**Change in volume per atom, substitution energy and distance to the site's neighbours of point defects in crystals that contain nitrogen**

The values in the following table are change in volume per atom, substitution energy and distance to the site's neighbours for 9 point defects in crystals that contain nitrogen, all computed with PET-OMat-S in UPET 0.3.1.

```
crystal,crystal structure,defect,change in volume (%),substitution energy (eV),mean distance to neighbours (Å)
ZrTiN2,R-3m,"Sn-doped, cell of 28 atoms",2.31,6.03,2.2015
Sc5In2N7,Immm,"Hg-doped, cell of 28 atoms",1.03,2.94,2.4328
ZrN,I4/mmm,"Mo-doped, −0.75% biaxial strain in the (001) plane, cell of 32 atoms",-0.55,3.17,2.2844
Zn3N2,Ia-3,"In-doped, cell of 40 atoms",2.04,0.84,2.2090
Hf3TiN4,Pm-3m,"V-doped, cell of 32 atoms",-0.17,1.53,2.2451
CuPN2,I-42d,"Co-doped, cell of 32 atoms",1.40,2.31,1.8701
Si3Ge2SnN8,C2,"Ga-doped, cell of 28 atoms",2.34,2.76,1.9292
Ti2CrCN2,P-3m1,"S-doped, cell of 24 atoms",3.96,0.79,2.3365
ZnSiN2,Pna2_1,"Ge-doped, cell of 32 atoms",1.33,2.47,1.8628
```

Of all entries, Hg-doped Sc5In2N7 shows the largest distance to the site's neighbours (2.4328 Å) and Ge-doped ZnSiN2 the smallest (1.8628 Å). Knowing the distance to the site's neighbours of a crystal here says little about its change in volume per atom. Here the defects carry no charge, and the energies assume that atoms are exchanged with the pure elements.